**Fermi velocity and density of states near the Fermi level in a set of crystals of three elements**

The Fermi velocity and density of states near the Fermi level shown here for 8 crystals of three elements were obtained by calculation, with LDA+SOC as the method and FLEUR as the program. The crystal structures were relaxed beforehand with PBE. The mean atomic mass in the table is taken from the formula rather than from the calculations.

```
crystal  structure  mean Fermi velocity (×10⁵ m/s)  DOS within 0.2 eV of the Fermi level (states/eV per atom)  mean atomic mass (u)
Ti2SiGe       Pmmm                           3.562                                                       0.62                  49.1
Zr2SiGe       Pmmm                           3.833                                                       0.43                  70.8
Hf2SiGe       Pmmm                           4.398                                                       0.45                 114.4
ZrNbC2      P4/mmm                           6.544                                                       0.32                  52.0
HfNbC2      P4/mmm                           6.787                                                       0.31                  73.9
Ag2PdSn    Heusler                           8.672                                                       0.37                 110.2
LiAg2Sn    Heusler                          11.305                                                       0.25                  85.3
CuAg2Sn    Heusler                          11.335                                                       0.23                  99.5
```

The Fermi velocity spans from 3.562 ×10⁵ m/s for Ti2SiGe up to 11.335 ×10⁵ m/s for CuAg2Sn. On the whole, crystals with a higher density of states near the Fermi level have a lower Fermi velocity, though there are exceptions. Hf2SiGe does not fit this tendency: its density of states near the Fermi level is higher than that of Zr2SiGe (0.45 states/eV per atom against 0.43 states/eV per atom), yet its Fermi velocity is higher (4.398 ×10⁵ m/s against 3.833 ×10⁵ m/s).